**Density and volume per atom in crystals of space group P6_3/mmc that contain lead**

The density and volume per atom of 9 crystals of space group P6_3/mmc that contain lead were calculated with SevenNet-0, using SevenNet, and are collected in the table. The mean atomic mass follows from the formula alone and was not calculated.

```json
[
  {"crystal": "HfPbO3", "density (g/cm³)": 9.60, "mean atomic mass (u)": 86.74, "volume per atom (Å³)": 15.0},
  {"crystal": "AuPbO2", "density (g/cm³)": 9.53, "mean atomic mass (u)": 109.04, "volume per atom (Å³)": 19.0},
  {"crystal": "Ti3Pb", "density (g/cm³)": 7.76, "mean atomic mass (u)": 87.70, "volume per atom (Å³)": 18.8},
  {"crystal": "Sc2Pb", "density (g/cm³)": 6.88, "mean atomic mass (u)": 99.04, "volume per atom (Å³)": 23.9},
  {"crystal": "Pb3BPO3", "density (g/cm³)": 7.94, "mean atomic mass (u)": 88.92, "volume per atom (Å³)": 18.6},
  {"crystal": "Ba3Nb2PbO9", "density (g/cm³)": 6.06, "mean atomic mass (u)": 63.27, "volume per atom (Å³)": 17.3},
  {"crystal": "PbSe", "density (g/cm³)": 6.37, "mean atomic mass (u)": 143.09, "volume per atom (Å³)": 37.3},
  {"crystal": "NdAuPb", "density (g/cm³)": 11.74, "mean atomic mass (u)": 182.80, "volume per atom (Å³)": 25.8},
  {"crystal": "Li2MgPb", "density (g/cm³)": 4.53, "mean atomic mass (u)": 61.35, "volume per atom (Å³)": 22.5}
]
```

PbSe has the largest volume per atom in the table (37.3 Å³), and HfPbO3 the smallest volume per atom (15.0 Å³). The data show a tendency for the volume per atom to be larger in crystals whose mean atomic mass is higher.

Pb3BPO3 and Li2MgPb run counter to this trend. The mean atomic mass is 88.92 u for Pb3BPO3 and 61.35 u for Li2MgPb, whereas the volume per atom is 18.6 Å³ and 22.5 Å³, so that the volume per atom of Pb3BPO3 is smaller despite its higher mean atomic mass. Separating the 4 crystals that contain oxygen from the others gives mean volume per atom values of 17.5 Å³ and 25.7 Å³, respectively.